# Computed formation energy and volume per atom for crystals of space group Cm

Below are 9 crystals of space group Cm. Their formation energy and volume per atom were calculated with MACE-MPA-0. The program was MACE. The mean atomic mass is not a result of the calculations. It follows from the formula.

| crystal | formation energy (eV/atom) | volume per atom (Å³) | mean atomic mass (u) |
|---|---|---|---|
| Sc2AlGaSiO8 | -2.917 | 10.717 | 26.36 |
| Ta3NbN5 | -1.096 | 11.377 | 78.42 |
| MgZn3S4 | -0.958 | 20.970 | 43.59 |
| Al5Cu3Rh2 | -0.521 | 14.450 | 53.14 |
| Al5Ni2Cu2Ir | -0.492 | 14.039 | 57.16 |
| Ge2SnSe3 | -0.280 | 25.211 | 83.48 |
| TaW3Si4Ge4 | -0.168 | 14.612 | 94.61 |
| AlSbAsP | -0.097 | 25.245 | 63.66 |
| Si4Ge5C3 | 0.295 | 15.901 | 42.63 |

Crystals with a higher formation energy mostly have a larger volume per atom as well. The tendency does not hold for Al5Ni2Cu2Ir and MgZn3S4. The formation energy of Al5Ni2Cu2Ir is -0.492 eV/atom, that of MgZn3S4 is -0.958 eV/atom. The volume per atom of Al5Ni2Cu2Ir is 14.039 Å³, that of MgZn3S4 is 20.970 Å³, so it is smaller for Al5Ni2Cu2Ir. 3 crystals in the table contain silicon. Their mean volume per atom is 13.743 Å³. The mean for the others is 18.549 Å³. The volume per atom ranges from 10.717 Å³ for Sc2AlGaSiO8 to 25.245 Å³ for AlSbAsP. Whether all of these crystals can be made is not answered by such calculations. Some of them have only been studied on paper.